The table below lists the band gaps of 11 crystals of space group R-3, calculated with WC in FLEUR MaX-R8.1. Prior to these calculations, all structures had been relaxed using r2SCAN. The mean atomic mass listed in the table is not a calculated result. It follows directly from the chemical formula.

| crystal | mean atomic mass (u) | band gap (eV) |
|---|---|---|
| MgSiO3 | 20.1 | 6.16 |
| NaNbO3 | 32.8 | 4.12 |
| KNbO3 | 36.0 | 3.99 |
| LiNbO3 | 29.6 | 3.97 |
| CaTiO3 | 27.2 | 3.66 |
| La2O3 | 65.2 | 3.56 |
| C | 12.0 | 3.47 |
| CdSnO3 | 55.8 | 1.11 |
| PdPt3Se8 | 110.3 | 0.00 |
| La3Pt2 | 161.4 | 0.00 |
| La3Ni2 | 106.8 | 0.00 |

For LiNbO3 3.97 eV, NaNbO3 4.12 eV, KNbO3 3.99 eV, which differ only by one element taken down its group, no uniform direction of change in the band gap is found. On the whole, the band gap is smaller where the mean atomic mass is higher, though the tendency is not strict. The tendency does not hold for NaNbO3 and C. Although the mean atomic mass of NaNbO3 is higher (32.8 u, compared with 12.0 u), its band gap of 4.12 eV is larger than the 3.47 eV of C. Likewise, KNbO3 does not follow the tendency when set beside CaTiO3. Its mean atomic mass is higher (36.0 u against 27.2 u for CaTiO3), and yet its band gap (3.99 eV) is larger than that of CaTiO3 (3.66 eV).